Table of volume per atom, minimum direct gap and density: crystals of two elements

I ran HISS calculations in the unnamed plane-wave code for 9 crystals of two elements and collected their volume per atom, minimum direct gap and density in the table below. The mean atomic mass in the table is not a calculated result. It follows from the formula.

```
crystal	volume per atom (Å³)	mean atomic mass (u)	minimum direct gap (eV)	density (g/cm³)
Au3N (ReO3 type)	19.38	151.2	1.876	12.96
BaSe3 (P-42_1m)	28.61	93.6	2.410	5.43
BeSe (NiAs type)	14.57	44.0	3.733	5.01
ZnS (rock salt)	16.18	48.7	3.990	5.00
Al2O3 (R-3c)	8.36	20.4	9.656	4.05
BaS3 (P-42_1m)	24.82	58.4	2.949	3.91
BN (zinc blende)	5.75	12.4	11.705	3.58
Li3N (ReO3 type)	14.13	8.7	3.158	1.02
Na3P (ReO3 type)	41.14	25.0	1.270	1.01
```

On the whole, the volume per atom is smaller where the minimum direct gap is larger. I note ZnS against Li3N as an exception: the minimum direct gap is 3.990 eV vs. 3.158 eV, so the minimum direct gap of ZnS is larger, while its volume per atom, 16.18 Å³, is larger than the 14.13 Å³ I get for Li3N. The volume per atom ranges from 5.75 Å³ for BN to 41.14 Å³ for Na3P.